Band gaps of selected crystals that contain oxygen

Below are 11 crystals that contain oxygen with their band gaps. The values come from AM05 calculations in Quantum ESPRESSO 7.5. All structures were first relaxed using PBEsol. Unlike the other columns, the mean atomic mass comes directly from the formula.

```
crystal,structure,mean atomic mass (u),band gap (eV)
RuBiO3,R3c,72,0.000
Fe3O4,Fd-3m,33,0.000
SrNbO3,Imma,46,0.000
Zn3SnO,Pm-3m,66,0.000
Sr3Ru2O7,I4/mmm,48,0.000
BaPbO3,Imma,79,0.252
W2MoO9,Cmmm,51,0.276
TaNbO5,I4mm,51,1.291
SiGeSn2O8,P3m1,39,1.789
TiCd2SnO6,R3,49,2.140
TaPO5,P4/nmm,42,3.743
```

The mean atomic mass does not follow the band gap in any evident way in these data.